**Table of effective electron mass and band gap for crystals that contain selenium**

This table covers effective electron mass and band gap for 10 crystals that contain selenium. The numbers come from calculations. They were run in FLEUR with PW91. A separate method was used for the structures. They were relaxed with PBE first. The atomic mass values are not results of the calculations. They follow from the composition in the formula.

| crystal | electron mass (mₑ) | band gap (eV) | mean atomic mass (u) |
|---|---|---|---|
| ZnBe3TeSe2S (Cm) | 0.30 | 1.8 | 51.25 |
| CaCdSeS (Pmm2) | 0.23 | 1.7 | 65.88 |
| BeCd2SeS2 (P3m1) | 0.16 | 1.5 | 62.82 |
| ScBiSeO2 (I4mm) | 0.33 | 1.3 | 72.98 |
| CdPbSeS (P3m1) | 0.23 | 0.9 | 107.66 |
| MgPbTeSe (R3m) | 0.23 | 0.6 | 109.52 |
| Pb2SeS (Pmm2) | 0.13 | 0.5 | 131.36 |
| Cd3HgSeS3 (Pm) | 0.06 | 0.4 | 89.12 |
| ZnPbTeSe (R3m) | 0.22 | 0.3 | 119.79 |
| Cd4TeSeS2 (Pm) | 0.07 | 0.3 | 90.04 |

The top value of the effective electron mass belongs to ScBiSeO2: 0.33 mₑ. The bottom value belongs to Cd3HgSeS3: 0.06 mₑ. A larger band gap mostly goes with a larger effective electron mass. The link is not strict. An exception is BeCd2SeS2 compared with MgPbTeSe. Its band gap is larger: 1.5 eV versus 0.6 eV. Its effective electron mass is smaller: 0.16 mₑ versus 0.23 mₑ. Consider the crystals that contain cadmium. There are 5 of them. On average their effective electron mass is 0.15 mₑ, against 0.24 mₑ for the others.